Calculated mean nearest-neighbour distance, density of states near the Fermi level and work function for films with (10-10) faces

The following 10 films with (10-10) faces were calculated with LDA. The program was CP2K 2026.2. The table shows their mean nearest-neighbour distance, density of states near the Fermi level and work function.

| crystal | crystal structure | film | mean nearest-neighbour distance (Å) | DOS within 0.2 eV of the Fermi level (states/eV per atom) | work function (eV) |
|---|---|---|---|---|---|
| NiTe2(10-10) | CdI2 type | 10.0 Å | 2.5048 | 0.56 | 4.89 |
| Zr(10-10) | hcp | 11.0 Å | 3.0715 | 1.38 | 4.21 |
| CdNiGeSn(10-10) | – | 7 Å, Ge at the surface | 2.4722 | 0.49 | 4.40 |
| CdNiSnPb(10-10) | – | 7 Å, Pb at the surface | 2.5938 | 0.68 | 4.21 |
| Zn3Ag2(10-10) | – | 12 Å, Ag at the surface | 2.6073 | 0.35 | 5.16 |
| RbC8(10-10) | P6/mmm | 12.9 Å | 1.5956 | 0.54 | 3.33 |
| NiSb(10-10) | NiAs type | 10.2 Å | 2.4958 | 0.63 | 4.60 |
| Zn(10-10) | – | 12 Å, Zn at the surface | 2.6111 | 0.28 | 4.56 |
| Ni4Te3S(10-10) | – | 14 Å, S at the surface | 2.5136 | 0.68 | 5.33 |
| NiCuSb2(10-10) | P-3m1 | 3.5 Å | 2.5098 | 0.51 | 4.94 |

Of all entries, Zr(10-10) has the highest density of states near the Fermi level (1.38 states/eV per atom). At the other end stands Zn(10-10), with 0.28 states/eV per atom. Knowing the density of states near the Fermi level of a crystal in this table does not tell us much about its work function.